### Calculated values of substitution energy and density of states near the Fermi level for point defects in crystals that contain tantalum

Listed below are the substitution energy and density of states near the Fermi level of 16 point defects in crystals that contain tantalum, as calculated with PBEsol in VASP.

| crystal | crystal structure | defect | substitution energy (eV) | DOS within 0.4 eV of the Fermi level (states/eV per atom) |
|---|---|---|---|---|
| TaN | WC type | W-doped, −2.4% biaxial strain in the (0001) plane, cell of 36 atoms | 1.62 | 0.072 |
| Ta2NbN3 | P-62c | Zr-doped, cell of 36 atoms | -1.23 | 0.098 |
| TaNb2N3 | P-6m2 | P-doped, cell of 24 atoms | 2.97 | 0.126 |
| ScTaC2 | R-3m | S-doped, cell of 28 atoms | -1.10 | 0.167 |
| TaNbAl6 | Cmmm | Zr-doped, −0.75% biaxial strain in the (010) plane, cell of 32 atoms | -0.08 | 0.195 |
| Ta2W2CN3 | P3m1 | O-doped, cell of 32 atoms | 0.47 | 0.269 |
| Hf2Ta2NbC5 | C2/m | B-doped, cell of 30 atoms | 0.20 | 0.284 |
| ZrHfTaSe6 | – | I-doped, sheet, cell of 27 atoms | -0.02 | 0.303 |
| TiTa2C3 | I4/mmm | Zr-doped, cell of 30 atoms | 0.29 | 0.305 |
| TaSiC2 | R3m | As-doped, cell of 28 atoms | 0.31 | 0.316 |
| TaWN2 | Pmm2 | Sb-doped, cell of 32 atoms | 5.17 | 0.332 |
| Ta2NbC3 | Immm | P-doped, cell of 30 atoms | 1.58 | 0.344 |
| TaIrSi | Pnma | Ni-doped, cell of 24 atoms | 0.47 | 0.348 |
| Ta4SeS | P4mm | P-doped, cell of 24 atoms | 0.15 | 0.480 |
| Ta2Ni | I4/mcm | Zn-doped, cell of 24 atoms | 1.01 | 0.916 |
| TaCo2 | cubic Laves | Fe-doped, cell of 24 atoms | 0.00 | 1.373 |

No clear relation between substitution energy and density of states near the Fermi level is apparent in this table. For the remaining crystals the mean substitution energy is 0.26 eV, whereas for the 5 crystals that contain nitrogen it is 1.80 eV.

The defect energies are stated for neutral defects, with atoms exchanged with the pure elements.